Table of formation energies: crystals that contain indium

For 10 crystals that contain indium, the formation energies below were computed with PBEsol using SIESTA. The mean atomic mass follows directly from the formula.

```
crystal	structure	mean atomic mass (u)	formation energy (eV/atom)
InCu2Sb	Pmn2_1	90.92	0.09
ScInO3	R3c	41.55	-2.64
GaIn3Cd2O8	R-3m	54.79	-1.67
Ga4In4Sb5As3	Pmm2	98.23	-0.13
In4As3P	Pmm2	89.38	-0.20
In4Sb3As	P-43m	112.44	-0.10
In4Sb3P	Cm	106.94	-0.09
AlGa8InSb10	Pm	95.86	-0.11
Al3InN4	P3m1	31.47	-1.17
Al3In3P4N2	P3m1	48.11	-0.29
```

InCu2Sb has the highest formation energy in the table, 0.09 eV/atom, and ScInO3 the lowest, -2.64 eV/atom. Where the mean atomic mass is higher, the formation energy tends to be higher too. The trend fails for Ga4In4Sb5As3 against InCu2Sb. With the higher mean atomic mass (98.23 u against 90.92 u), Ga4In4Sb5As3 has the lower formation energy (-0.13 eV/atom against 0.09 eV/atom). Averaged over the 5 crystals that contain antimony, the formation energy is -0.07 eV/atom, against -1.19 eV/atom for the remainder.